For 11 crystals that contain arsenic, the following table gives the density and minimum optical phonon frequency as calculated with PBE+D3(BJ) in SIESTA.

| crystal | density (g/cm³) | min. optical phonon at Γ (cm⁻¹) |
|---|---|---|
| KSr2AsCl2 (P-6m2) | 3.204 | 50 |
| AlInSbAs (R3m) | 4.826 | 45 |
| CaGa2As2 (R-3m) | 4.750 | 73 |
| GaInAs2 (R3m) | 5.291 | 47 |
| Na6BiAs (P-6m2) | 3.257 | 50 |
| RbLuAsI (R3m) | 5.777 | 59 |
| AlInBiAs (R3m) | 5.765 | 35 |
| GaInAsN (I2_12_12_1) | 5.891 | 74 |
| GaInAsP (R3m) | 4.876 | 50 |
| NaMgAs (P4/nmm) | 3.031 | 119 |
| In2SbAs (P3m1) | 5.494 | 30 |

Of all the crystals in the table, NaMgAs has the highest minimum optical phonon frequency at 119 cm⁻¹, while In2SbAs has the lowest minimum optical phonon frequency at 30 cm⁻¹. For these crystals, the density and the minimum optical phonon frequency appear to vary independently of each other.